For 9 crystals that contain mercury we calculated the volume per atom and density with r2SCAN in VASP 6.6.1, and the table collects those values.

| crystal | volume per atom (Å³) | density (g/cm³) |
|---|---|---|
| HgSe (P3_121) | 27.845 | 8.34 |
| CaHgF4 (P4/nmm) | 13.949 | 6.28 |
| Eu2AlHg (Heusler) | 28.096 | 7.85 |
| HgPb2Se3 (P-3m1) | 27.300 | 8.64 |
| YHg (rock salt) | 28.624 | 8.40 |
| MgHg3Te4 (Pm) | 35.108 | 6.72 |
| CdHgSnSe3 (P3m1) | 32.013 | 5.78 |
| Zn3HgSe2S2 (Cm) | 22.647 | 5.67 |
| Mg2HgAs2 (P3m1) | 21.729 | 6.10 |

For volume per atom and density, there's no clear pattern across the table. Here is the rule we rely on: mean atomic mass divided by volume per atom gives the density. In units of u and Å³, a factor of 1.6605 turns that into g/cm³. Among these crystals, MgHg3Te4 has the largest volume per atom, 35.108 Å³, while CaHgF4 has the smallest, 13.949 Å³.